The table lists 6 crystals of space group C2/m that contain boron with their density, maximum zone-centre phonon frequency without LO shift, lattice parameter c and minimum optical phonon frequency. I calculated all values with SevenNet-l3i5 in SevenNet 0.13.0.

```
crystal	density (g/cm³)	max. phonon at Γ, no LO shift (cm⁻¹)	c (Å)	min. optical phonon at Γ (cm⁻¹)
Sr2MgB2S6	2.9	865	7.549	34.5
Sr2MgB2O6	4.1	1218	6.199	91.3
Zr6B5C	5.9	544	5.967	157.8
Mn4FeNiB4	7.0	819	7.867	116.8
FeNiMo4B4	8.6	585	8.502	140.6
Fe2WB3	10.2	723	8.903	126.6
```

I find the largest lattice parameter c for Fe2WB3 (8.903 Å) and the smallest for Zr6B5C (5.967 Å). As a rule, the lattice parameter c is larger where the density is higher, with some exceptions. Zr6B5C and Sr2MgB2S6 do not fit the tendency. With 5.9 g/cm³ against 2.9 g/cm³, Zr6B5C has the higher density, while its lattice parameter c of 5.967 Å is smaller than the 7.549 Å of Sr2MgB2S6. Averaged over the 3 crystals that contain iron, the lattice parameter c is 8.424 Å, against 6.572 Å for the rest.